### Crystals of space group Imm2 that contain oxygen compared by band gap and formation energy

The table below lists the band gap and formation energy of 15 crystals of space group Imm2 that contain oxygen, calculated with PBE in GPAW 26.7.0.

| crystal | band gap (eV) | formation energy (eV/atom) |
|---|---|---|
| BaCaHf2O6 | 4.07 | -3.2803 |
| BaHfAl2O6 | 3.85 | -2.8703 |
| NaLaZr2O6 | 3.77 | -3.1860 |
| SrCaZr2O6 | 3.70 | -3.2894 |
| NaNO2 | 2.47 | -0.8786 |
| BaTi2PbO6 | 2.45 | -2.6721 |
| BaSrTi2O6 | 2.17 | -3.0866 |
| SrTiAl2O6 | 2.12 | -2.8301 |
| Ti2NbSnO8 | 0.00 | -2.5376 |
| BaCaRu2O6 | 0.00 | -1.7265 |
| NbVO4 | 0.00 | -2.4513 |
| ZnCu3O4 | 0.00 | -0.6034 |
| Sr2OsS2O2 | 0.00 | -1.4917 |
| BaRu2PbO6 | 0.00 | -1.3222 |
| MgZn3CoO5 | 0.00 | -1.3954 |

Crystals with a larger band gap mostly have a lower formation energy. NaNO2 and Ti2NbSnO8 go against this: NaNO2 has a band gap of 2.47 eV and Ti2NbSnO8 one of 0.00 eV, but the formation energy is -0.8786 eV/atom for NaNO2 and -2.5376 eV/atom for Ti2NbSnO8, so that of NaNO2 is higher. Although the band gap is almost the same for NaNO2 and BaTi2PbO6, at 2.47 eV and 2.45 eV, the formation energy differs clearly: -0.8786 eV/atom against -2.6721 eV/atom.